The table lists the formation energy, elastic constant C11 and Debye temperature of 13 crystals of four elements, calculated with PBEsol in VASP.

```json
[
  {"crystal": "Nb2VCN2 (I4/mmm)", "formation energy (eV/atom)": -0.986, "C11 (GPa)": 563, "elastic Debye temperature (K)": 700.7},
  {"crystal": "Ba2HfTiO6 (Fm-3m)", "formation energy (eV/atom)": -3.352, "C11 (GPa)": 330, "elastic Debye temperature (K)": 535.3},
  {"crystal": "Nb2W2CN (P4mm)", "formation energy (eV/atom)": -0.625, "C11 (GPa)": 538, "elastic Debye temperature (K)": 528.7},
  {"crystal": "MgGa4CdO8 (F-43m)", "formation energy (eV/atom)": -1.982, "C11 (GPa)": 223, "elastic Debye temperature (K)": 498.4},
  {"crystal": "Al3NiCuRu (P3m1)", "formation energy (eV/atom)": -0.520, "C11 (GPa)": 302, "elastic Debye temperature (K)": 405.6},
  {"crystal": "MnCoIrSi (F-43m)", "formation energy (eV/atom)": -0.441, "C11 (GPa)": 327, "elastic Debye temperature (K)": 403.7},
  {"crystal": "Al3CuP2Se2 (P-4m2)", "formation energy (eV/atom)": -0.584, "C11 (GPa)": 137, "elastic Debye temperature (K)": 378.3},
  {"crystal": "KNaGeF6 (F-43m)", "formation energy (eV/atom)": -2.741, "C11 (GPa)": 72, "elastic Debye temperature (K)": 334.5},
  {"crystal": "BaSrPCl (P4/mmm)", "formation energy (eV/atom)": -1.612, "C11 (GPa)": 68, "elastic Debye temperature (K)": 256.6},
  {"crystal": "Zn2CdSe2S (I-4m2)", "formation energy (eV/atom)": -0.651, "C11 (GPa)": 104, "elastic Debye temperature (K)": 251.4},
  {"crystal": "Rb2KTaO8 (I-42m)", "formation energy (eV/atom)": -1.511, "C11 (GPa)": 78, "elastic Debye temperature (K)": 229.2},
  {"crystal": "Cd4HgSe4S (R3m)", "formation energy (eV/atom)": -0.491, "C11 (GPa)": 78, "elastic Debye temperature (K)": 175.8},
  {"crystal": "MgCdHgTe3 (P3m1)", "formation energy (eV/atom)": -0.441, "C11 (GPa)": 62, "elastic Debye temperature (K)": 154.7}
]
```

As a rule, the Debye temperature is higher for the crystals whose elastic constant C11 is higher. Compare Cd4HgSe4S and BaSrPCl. The elastic constant C11 is 78 GPa for Cd4HgSe4S and 68 GPa for BaSrPCl, and the Debye temperature is 175.8 K for Cd4HgSe4S and 256.6 K for BaSrPCl. The crystal with the higher elastic constant C11 thus has the lower Debye temperature, against the tendency. The extremes of Debye temperature are 700.7 K for Nb2VCN2 and 154.7 K for MgCdHgTe3.